**Calculated band gap, electron affinity and ionisation energy for films that contain aluminium**

This table covers 13 films that contain aluminium. For each crystal it gives band gap, electron affinity and ionisation energy. The values come from r2SCAN+D3(BJ) calculations run in VASP. Before these calculations, the structures had been relaxed with PBEsol.

| crystal | crystal structure | film | band gap (eV) | electron affinity (eV) | ionisation energy (eV) |
|---|---|---|---|---|---|
| AlGaO3(100) | – | 12 Å, Al at the surface | 3.9 | 3.3 | 7.1 |
| AlN(10-10) | wurtzite | 5.4 Å | 3.0 | 2.9 | 5.9 |
| AlInAsP(11-20) | P3m1 | 8.2 Å | 2.0 | 3.7 | 5.7 |
| Al4C3(11-20) | R-3m | 6.7 Å | 1.7 | 3.2 | 4.9 |
| AlP(110) | zinc blende | 11.6 Å | 1.6 | 4.5 | 6.0 |
| Al2SbP(11-20) | P3m1 | 8.2 Å | 1.5 | 3.8 | 5.3 |
| Al2Ga2InP5(100) | I-4m2 | 7.8 Å | 1.4 | 4.2 | 5.6 |
| Al2InSbAs2(100) | Imm2 | 8.4 Å | 1.2 | 4.0 | 5.2 |
| Al2GaSb2As(100) | Imm2 | 8.5 Å | 1.1 | 4.1 | 5.2 |
| Al5Sb4As(11-20) | R3m | 8.6 Å | 1.0 | 4.2 | 5.2 |
| Al2BAs2P(010) | – | 11 Å, P at the surface | 0.9 | 4.0 | 4.9 |
| Al3GaSb4(11-20) | R3m | 10.9 Å | 0.7 | 4.3 | 5.0 |
| Al3As2P(11-20) | P3m1 | 5.9 Å | 0.5 | 5.1 | 5.6 |

The largest band gap in the table is that of AlGaO3(100), 3.9 eV. The smallest is that of Al3As2P(11-20), 0.5 eV. As a rule, the electron affinity is smaller in crystals whose band gap is larger.

The tendency does not hold for every pair. For AlP(110), the band gap is larger than for Al2BAs2P(010) (1.6 eV and 0.9 eV), but the electron affinity is larger (4.5 eV and 4.0 eV). The 6 crystals that contain arsenic have a mean band gap of 1.1 eV. The other crystals have a mean band gap of 2.0 eV.